The table lists the surface energy and mean nearest-neighbour distance of 18 films that contain aluminium, calculated with MACE-MPA-0+D3(BJ) in MACE 0.3.16.

```
crystal               crystal structure    film  surface energy (J/m²)  mean nearest-neighbour distance (Å)
AlAs(001)                          Pa-3   3.5 Å                   0.67                                2.423
Al3SbAsP(010)                        Cm   6.1 Å                   0.84                                2.393
AlP(110)                    zinc blende   7.7 Å                   1.09                                2.322
Al2O3(100)                         C2/m  11.6 Å                   0.97                                1.795
YScAlN3(11-20)                     P3m1   6.3 Å                   2.15                                1.994
AlInP2(11-20)                       R3m   6.0 Å                   0.91                                2.380
AlGaO3(0001)                        R-3  13.4 Å                   1.43                                1.869
GaAlP2(100)                      Pmn2_1   3.8 Å                   0.93                                2.304
Al2CS(11-20)                       P3m1   6.9 Å                   1.39                                2.001
GaAlAs2(11-20)                     P3m1   6.1 Å                   0.79                                2.434
Al2Ga3Sb5(100)                    I-4m2   6.6 Å                   0.67                                2.630
Al3In3Sb2AsP3(10-10)               P31m  12.6 Å                   0.44                                2.478
Al3InSb3As(11-20)                   R3m   8.7 Å                   0.85                                2.583
AlGa4P5(100)                      I-4m2   7.8 Å                   1.01                                2.332
Al4InSb4P(100)                      I-4   4.8 Å                   0.90                                2.606
AlIn5N6(10-10)                     P31m   5.2 Å                   1.78                                2.033
Al2Ga2SiO8(001)                    C2/m  22.4 Å                   1.72                                1.788
YScAl2N4(11-20)                    R-3m   6.2 Å                   2.17                                1.938
```

Al3In3Sb2AsP3(10-10) sits at the bottom of the surface energy range with 0.44 J/m², and YScAl2N4(11-20) at the top with 2.17 J/m². In most cases, the higher the surface energy, the smaller the mean nearest-neighbour distance. The trend does not hold for AlIn5N6(10-10) and Al2O3(100), among others: AlIn5N6(10-10) has the higher surface energy of the two (1.78 J/m² against 0.97 J/m²) but a larger mean nearest-neighbour distance (2.033 Å against 1.795 Å). The mean surface energy is 2.03 J/m² among the 3 crystals that contain nitrogen and 0.97 J/m² among the rest.